**Calculated minimum direct gap and electron affinity for films with (111) faces that contain fluorine**

This entry lists 9 films with (111) faces that contain fluorine together with their minimum direct gap and electron affinity, which I obtained from r2SCAN calculations in the unnamed code.

<table>
<tr><th>crystal</th><th>crystal structure</th><th>film</th><th>minimum direct gap (eV)</th><th>electron affinity (eV)</th></tr>
<tr><td>SrF2(111)</td><td>fluorite</td><td>10.2 Å</td><td>7.29</td><td>0.88</td></tr>
<tr><td>CaF2(111)</td><td>–</td><td>9 Å, F at the surface</td><td>7.77</td><td>0.92</td></tr>
<tr><td>Ca3Cl2F4(111)</td><td>–</td><td>9 Å, Cl at the surface</td><td>6.18</td><td>2.78</td></tr>
<tr><td>Ca3Br2F4(111)</td><td>–</td><td>9 Å, Br at the surface</td><td>4.83</td><td>3.01</td></tr>
<tr><td>Cd3H2F4(111)</td><td>–</td><td>10 Å, H at the surface</td><td>2.92</td><td>3.14</td></tr>
<tr><td>CdF2(111)</td><td>–</td><td>10 Å, F at the surface</td><td>4.21</td><td>4.58</td></tr>
<tr><td>Cd3Br2F4(111)</td><td>–</td><td>10 Å, Br at the surface</td><td>2.69</td><td>4.85</td></tr>
<tr><td>Cd3Cl2F4(111)</td><td>–</td><td>10 Å, Cl at the surface</td><td>3.56</td><td>5.01</td></tr>
<tr><td>Ge3F(111)</td><td>–</td><td>10 Å, H-capped, F at the surface</td><td>0.54</td><td>6.64</td></tr>
</table>

The electron affinity ranges from 0.88 eV for SrF2(111) to 6.64 eV for Ge3F(111). I see the electron affinity and the minimum direct gap moving in opposite directions in most cases: a crystal with a larger electron affinity usually has a smaller minimum direct gap. Compare CaF2(111) with SrF2(111): the first has the larger electron affinity (0.92 eV against 0.88 eV) and still the larger minimum direct gap (7.77 eV against 7.29 eV). For the 3 entries that contain calcium, the mean electron affinity comes to 2.24 eV, compared with 4.18 eV for all others.